Results for crystals of space group C2/c: transverse speed of sound, formation energy, density and shear modulus

Here you find 9 crystals of space group C2/c, each with its transverse speed of sound, formation energy, density and shear modulus. These numbers come from MACE-MPA-0 calculations run in MACE.

```
crystal    transverse speed of sound (km/s)  formation energy (eV/atom)  density (g/cm³)  shear modulus (GPa)
Au2GeO2                                1.30                       -0.50            10.11                   17
BaCuAgO2                               1.59                       -1.34             6.19                   16
Zn3Sb2O8                               2.04                       -1.42             4.70                   20
Zn3As2O8                               2.17                       -1.52             4.00                   19
GeSnO3                                 2.45                       -1.62             5.12                   31
ScGaO3                                 3.20                       -2.70             4.14                   42
ZrSi2O6                                3.89                       -3.14             3.37                   51
MgZnSi2O6                              4.16                       -2.69             3.50                   61
Ti2CrN3                                4.60                       -1.33             5.77                  122
```

Crystals with a higher transverse speed of sound mostly have a higher shear modulus as well. This does not hold for BaCuAgO2 and Au2GeO2. The transverse speed of sound of BaCuAgO2 is higher (1.59 km/s against 1.30 km/s), but its shear modulus of 16 GPa is lower than the 17 GPa of Au2GeO2. Ti2CrN3 has the highest transverse speed of sound of all entries (4.60 km/s), while Au2GeO2 has the lowest (1.30 km/s).